Calculated mean nearest-neighbour distance and minimum direct gap of crystals that contain cadmium

The table lists mean nearest-neighbour distance and minimum direct gap for 10 crystals that contain cadmium, calculated with r2SCAN+rVV10 in VASP.

```
crystal	structure	mean nearest-neighbour distance (Å)	minimum direct gap (eV)
LiCdP	half-Heusler	2.6309	1.105
Cd5Te3Se2	I-4m2	2.7424	0.954
CdSe	Cmcm	2.7580	0.947
CdZnS2	P-3m1	2.4353	1.759
CdPbTeSe	P3m1	2.7699	1.711
CdS	NiAs type	2.7330	1.256
CdPbSeS	R3m	2.8244	1.696
BeCdSeS	P3m1	2.2896	1.489
ZnCd2Te3	I-4m2	2.7390	1.279
Cd4SeS3	P-43m	2.5543	1.341
```

The table shows no clear relation between mean nearest-neighbour distance and minimum direct gap. Of all entries, CdPbSeS reaches the largest mean nearest-neighbour distance, 2.8244 Å, while BeCdSeS has the smallest mean nearest-neighbour distance, 2.2896 Å. Close in mean nearest-neighbour distance (2.7580 Å, 2.7390 Å), CdSe and ZnCd2Te3 are clearly apart in minimum direct gap (0.947 eV, 1.279 eV).